**Calculated elastic constant C44, lattice parameter a and bulk modulus for crystals of space group I-4m2 that contain germanium**

Below are the elastic constant C44, lattice parameter a and bulk modulus of 21 crystals of space group I-4m2 that contain germanium. Each value comes from a PET-OMAD-S calculation carried out in UPET.

\begin{tabular}{lrrr}
\hline
crystal & C44 (GPa) & a (Å) & bulk modulus (GPa) \\
\hline
Si3GeC2 & 104.5 & 3.268 & 151 \\
La3Ge2N3O4 & 95.8 & 3.842 & 202 \\
Si2GeSnC2 & 94.0 & 3.445 & 125 \\
GeSn3C2 & 62.9 & 3.742 & 93 \\
Si9Ge & 61.4 & 3.856 & 86 \\
Si5Ge & 60.6 & 3.865 & 84 \\
SiGe5 & 52.3 & 3.978 & 69 \\
SiGe9 & 51.2 & 3.991 & 67 \\
Si4GeSn & 45.8 & 3.986 & 74 \\
Si4Ge5Sn & 44.1 & 3.984 & 69 \\
SrCuAgGe2 & 42.6 & 4.332 & 71 \\
Si2Ge2SnC & 42.6 & 3.683 & 90 \\
SrCuPdGe2 & 39.8 & 4.284 & 80 \\
MoGeO4 & 34.6 & 3.791 & 158 \\
NbGeO4 & 34.3 & 3.826 & 141 \\
Si2GeSn3 & 32.6 & 4.223 & 56 \\
Si2Ge3Pb & 31.2 & 4.066 & 63 \\
Nb2Ge2SnC & 29.8 & 3.345 & 72 \\
Ge4SnPb & 28.0 & 4.258 & 49 \\
Ge2Pb3C & 22.5 & 4.185 & 48 \\
Ge3Pb5C2 & 21.0 & 4.134 & 53 \\
\hline
\end{tabular}

On the whole, the lattice parameter a is smaller where the bulk modulus is higher, although the rule is not strict. Not every pair fits, however. Compared with Nb2Ge2SnC, La3Ge2N3O4 has the higher bulk modulus, 202 GPa against 72 GPa, and still its lattice parameter a of 3.842 Å is larger than the 3.345 Å of Nb2Ge2SnC. The highest bulk modulus belongs to La3Ge2N3O4 (202 GPa) and the lowest to Ge2Pb3C (48 GPa). The comparison of SrCuAgGe2 with Nb2Ge2SnC shows that a similar bulk modulus (71 GPa and 72 GPa) does not imply a similar lattice parameter a (4.332 Å and 3.345 Å). A mean bulk modulus of 167 GPa belongs to the 3 crystals that contain oxygen, and one of 78 GPa to all the others.